### Tellurium vacancies in crystals that contain tellurium: calculated gap between filled and empty levels, maximum shift of a host atom and outward shift of the neighbours

This table holds the gap between filled and empty levels, maximum shift of a host atom and outward shift of the neighbours that I calculated for 14 tellurium vacancies in crystals that contain tellurium. The calculations were done with r2SCAN in the unnamed plane-wave code.

| crystal | crystal structure | defect | gap between filled and empty levels (eV) | max. shift of a host atom (Å) | mean outward shift of neighbours (Å) |
|---|---|---|---|---|---|
| BaTe | CsCl type | Te vacancy, cell of 31 atoms | 0.000 | 0.259 | 0.18 |
| ScBiSb2Te6 | – | Te vacancy (site 2 of 6), sheet, cell of 19 atoms | 0.427 | 0.279 | -0.02 |
| Bi3SbTe5Se | – | Te vacancy (site 5 of 5), sheet, cell of 19 atoms | 0.585 | 0.295 | -0.10 |
| Zn3TeO6 | R3 | Te vacancy, cell of 39 atoms | 0.000 | 0.423 | 0.26 |
| Pb4TeS3 | Amm2 | Te vacancy, cell of 31 atoms | 0.165 | 0.440 | -0.17 |
| Bi2Sb4Te9 | – | Te vacancy (site 8 of 9), sheet, cell of 29 atoms | 0.771 | 0.449 | -0.11 |
| Li2ZrTeO6 | R3 | Te vacancy, cell of 39 atoms | 1.095 | 0.516 | 0.26 |
| Ga2In2Te5S | Cm | Te vacancy (next to 2 In), cell of 29 atoms | 0.244 | 0.650 | -0.51 |
| SiTe2 | – | Te vacancy (site 2 of 2), sheet, cell of 23 atoms | 1.697 | 0.658 | -0.03 |
| MgZn5Te3S3 | Pm | Te vacancy (site 2 of 3), cell of 23 atoms | 1.582 | 0.818 | -0.08 |
| Zn3Cd2Te2S3 | R3m | Te vacancy (site 2 of 2), cell of 29 atoms | 1.166 | 0.975 | -0.21 |
| Zn4Cd2Te3S3 | Cm | Te vacancy (site 1 of 3), cell of 35 atoms | 1.507 | 1.183 | -0.08 |
| CdHgTeS | P-4m2 | Te vacancy (next to 4 Hg), cell of 31 atoms | 0.778 | 2.837 | -0.41 |
| ZnHg2Te3 | Cm | Te vacancy (site 4 of 6), cell of 23 atoms | 0.766 | 3.211 | -0.46 |

The Te vacancy in Bi2Sb4Te9 and the Te vacancy in CdHgTeS have nearly the same gap between filled and empty levels (0.771 eV and 0.778 eV), but clearly different maximum shifts of a host atom: 0.449 Å and 2.837 Å. Crystals with a larger gap between filled and empty levels mostly have a larger maximum shift of a host atom as well. An exception is the Te vacancy in SiTe2: its gap between filled and empty levels (1.697 eV) is larger than that of the Te vacancy in ZnHg2Te3 (0.766 eV), yet its maximum shift of a host atom (0.658 Å) is smaller than that of the Te vacancy in ZnHg2Te3 (3.211 Å).